Table of shear modulus, elastic constant C44, Poisson's ratio and volume per atom for crystals that contain bromine

This page collects shear modulus, elastic constant C44, Poisson's ratio and volume per atom for 15 crystals that contain bromine. All values come from PET-OMAD-S calculations in UPET.

| crystal | structure | shear modulus (GPa) | C44 (GPa) | Poisson's ratio | volume per atom (Å³) |
|---|---|---|---|---|---|
| Ag3BrCl2 | I4/mmm | 8.5 | 4.8 | 0.4253 | 21.1 |
| CuBr | wurtzite | 9.8 | 8.1 | 0.4139 | 21.8 |
| Pt2BrN | P-4m2 | 26.7 | 16.9 | 0.3977 | 16.2 |
| MgSn2Br6 | P-31m | 11.0 | 18.6 | 0.3464 | 30.6 |
| Rb2InAgBr6 | Fm-3m | 10.4 | 8.1 | 0.3305 | 32.0 |
| BaBrF | P4/nmm | 17.3 | 17.9 | 0.3100 | 24.6 |
| KBr | rock salt | 7.8 | 4.9 | 0.2759 | 35.1 |
| MgZr2BrN3 | P4/mmm | 74.8 | 37.5 | 0.2736 | 14.1 |
| RbBr | rock salt | 6.8 | 4.0 | 0.2690 | 40.1 |
| Na4TlBrCl4 | R-3m | 12.7 | 16.8 | 0.2643 | 24.6 |
| CsBr | CsCl type | 9.1 | 8.0 | 0.2539 | 38.1 |
| NaBr | rock salt | 12.3 | 9.5 | 0.2521 | 26.1 |
| SrHBr | P4/nmm | 22.2 | 25.8 | 0.2431 | 20.8 |
| RbBrO3 | R3m | 12.3 | 12.8 | 0.2361 | 17.8 |
| Rb2IBrO6 | R3m | 14.0 | 13.8 | 0.2208 | 18.1 |

For elastic constant C44, the values run between 4.0 GPa for RbBr and 37.5 GPa for MgZr2BrN3. The table shows a tendency for elastic constant C44 and shear modulus to rise together.

The tendency does not hold for MgSn2Br6 and Rb2IBrO6. With 18.6 GPa against 13.8 GPa, MgSn2Br6 has the higher elastic constant C44, yet its shear modulus (11.0 GPa) is lower than that of Rb2IBrO6 (14.0 GPa). Going down a group in the series NaBr 9.5 GPa, KBr 4.9 GPa, RbBr 4.0 GPa, the elastic constant C44 decreases at every step.

Keep in mind that the calculations do not tell us which of these crystals can be made. Some of them exist only on paper.